Computed maximum atomic spin moment and band gap of selected crystals of space group Ibam

Using VASP 6.6.1 at the PBEsol level, we calculated the maximum atomic spin moment and band gap of 8 crystals of space group Ibam. The values are listed below. The mean atomic mass needs no calculation, since it follows from the formula alone.

<table>
<tr><th>crystal</th><th>mean atomic mass (u)</th><th>max. spin moment of an atom (μB)</th><th>band gap (eV)</th></tr>
<tr><td>Li3FeN2</td><td>17</td><td>0.60</td><td>0.0</td></tr>
<tr><td>K2MnS2</td><td>39</td><td>4.16</td><td>0.7</td></tr>
<tr><td>Cs2CrS2</td><td>76</td><td>3.41</td><td>0.0</td></tr>
<tr><td>Cs2MnS2</td><td>77</td><td>4.16</td><td>1.0</td></tr>
<tr><td>Rb2CoSe2</td><td>78</td><td>2.16</td><td>0.0</td></tr>
<tr><td>Cs2MnSe2</td><td>96</td><td>4.19</td><td>1.0</td></tr>
<tr><td>Rb2MnTe2</td><td>96</td><td>4.17</td><td>0.8</td></tr>
<tr><td>Cs2CoSe2</td><td>97</td><td>2.14</td><td>0.0</td></tr>
</table>

The largest maximum atomic spin moment here is that of Cs2MnSe2, 4.19 μB, and the smallest is found for Li3FeN2, 0.60 μB. If the crystals are compared in pairs, the one with the larger maximum atomic spin moment usually also has the larger band gap. Compare Rb2MnTe2 with Cs2MnS2: Rb2MnTe2 has the larger maximum atomic spin moment (4.17 μB against 4.16 μB) but the smaller band gap (0.8 eV against 1.0 eV). For the 4 crystals that contain manganese, the mean maximum atomic spin moment comes to 4.17 μB. For all other crystals it is 2.08 μB.